We calculated the density and mean nearest-neighbour distance of 21 crystals of space group P6_3/mmc. The calculations used PET-OMAD-S and were run in UPET. The formula alone gives the mean atomic mass. No calculation was needed for it.

| crystal | mean atomic mass (u) | density (g/cm³) | mean nearest-neighbour distance (Å) |
|---|---|---|---|
| Li2CuP | 27 | 3.43 | 2.4200 |
| KNbO2 | 41 | 5.48 | 2.2568 |
| BaNa2 | 61 | 2.32 | 3.7650 |
| LiMg2Pt | 63 | 5.97 | 2.6496 |
| Ba3Nb2PbO9 | 63 | 6.35 | 2.1552 |
| Cu | 64 | 9.32 | 2.5186 |
| AlInSe3 | 76 | 5.24 | 2.5528 |
| KCuTe | 77 | 4.55 | 2.8861 |
| K3Bi | 82 | 3.08 | 3.5661 |
| BaTaS3 | 83 | 6.09 | 2.6562 |
| BaLiSb | 89 | 4.79 | 3.0768 |
| MgSn3 | 95 | 6.36 | 3.2309 |
| Nb3Sn | 99 | 8.95 | 2.8351 |
| Zn2Pb | 113 | 9.53 | 2.8651 |
| TaPbS2 | 113 | 8.83 | 2.5713 |
| GaInTe3 | 113 | 6.02 | 2.8029 |
| Hf3Si2 | 118 | 9.45 | 2.5814 |
| KAuTe | 121 | 6.54 | 3.0133 |
| TaAs | 128 | 10.00 | 2.5307 |
| HgPd3 | 130 | 13.76 | 2.7802 |
| BaAgBi | 151 | 7.84 | 3.1117 |

HgPd3 has the highest density in the table, 13.76 g/cm³. BaNa2 has the lowest, 2.32 g/cm³. As a tendency, the mean atomic mass is higher in crystals whose density is higher. An exception to the trend: Cu has a higher density than GaInTe3 (9.32 g/cm³ against 6.02 g/cm³), but a lower mean atomic mass (64 u against 113 u). The lower density of GaInTe3 comes from the room its atoms take up. Its volume per atom is 31.3 Å³, against 11.3 Å³ for Cu. This outweighs the higher atomic mass of GaInTe3. Of the crystals in the table, 3 contain lithium. They average 4.73 g/cm³ in density. The remaining crystals average 7.21 g/cm³. A similar density does not mean a similar mean atomic mass. Cu has 9.32 g/cm³ and Hf3Si2 has 9.45 g/cm³, but their mean atomic masses are 64 u and 118 u.